**Crystals of space group P31m that contain arsenic: band gap, lattice parameter c and volume per atom**

The table lists the band gap, lattice parameter c and volume per atom of 9 crystals of space group P31m that contain arsenic, as calculated with PBE in VASP.

| crystal | band gap (eV) | c (Å) | volume per atom (Å³) |
|---|---|---|---|
| Al6As3P2N | 0.7 | 6.27 | 19.87 |
| Ga6As3P2N | 0.0 | 6.35 | 20.40 |
| K3As5O9 | 3.0 | 5.85 | 21.56 |
| Tl3As5O9 | 3.0 | 5.81 | 22.29 |
| Rb3As5O9 | 3.1 | 5.98 | 22.41 |
| Al5GaAs6 | 1.3 | 6.65 | 23.58 |
| Li3Sc2AlAs3I3 | 1.1 | 7.18 | 25.06 |
| In6As3P2N | 0.0 | 6.86 | 25.84 |
| AlGa2In3As6 | 0.0 | 6.95 | 26.62 |

Where the volume per atom is larger, the lattice parameter c is usually larger too. An exception is Tl3As5O9: its volume per atom is larger than that of Al6As3P2N (22.29 Å³ against 19.87 Å³), yet its lattice parameter c is smaller (5.81 Å against 6.27 Å). Among the crystals listed, the lattice parameter c is largest for Li3Sc2AlAs3I3 at 7.18 Å and smallest for Tl3As5O9 at 5.81 Å.

With PBE, volumes are usually obtained slightly too large, so the densities come out slightly too low.